The gap between filled and empty levels and maximum atomic spin moment shown for these 8 nitrogen interstitials are calculated values, obtained with LDA in SIESTA. The structures themselves come from an earlier relaxation with PBEsol.

| crystal | crystal structure | defect | gap between filled and empty levels (eV) | max. spin moment of an atom (μB) |
|---|---|---|---|---|
| GaN | wurtzite | N interstitial, cell of 37 atoms | 0.00 | 0.45 |
| GaInN2 | P3m1 | N interstitial, cell of 37 atoms | 0.00 | 0.42 |
| AlN | wurtzite | N interstitial, cell of 37 atoms | 0.03 | 0.47 |
| GaAl3N4 | Pm-3m | N interstitial, cell of 33 atoms | 0.00 | 0.25 |
| Si3Ge3N8 | R3 | N interstitial, cell of 29 atoms | 0.24 | 0.36 |
| HfSi5N8 | I-4 | N interstitial, cell of 29 atoms | 0.04 | 0.34 |
| Si3N4 | P6_3/m | N interstitial, cell of 29 atoms | 0.38 | 0.37 |
| Si5GeN8 | I-4 | N interstitial, cell of 29 atoms | 0.00 | 0.44 |

Set against each other, the maximum atomic spin moments and gaps between filled and empty levels of these crystals scatter without a clear pattern. Across the table, maximum atomic spin moments run from 0.25 μB for the N interstitial in GaAl3N4 to 0.47 μB for the N interstitial in AlN.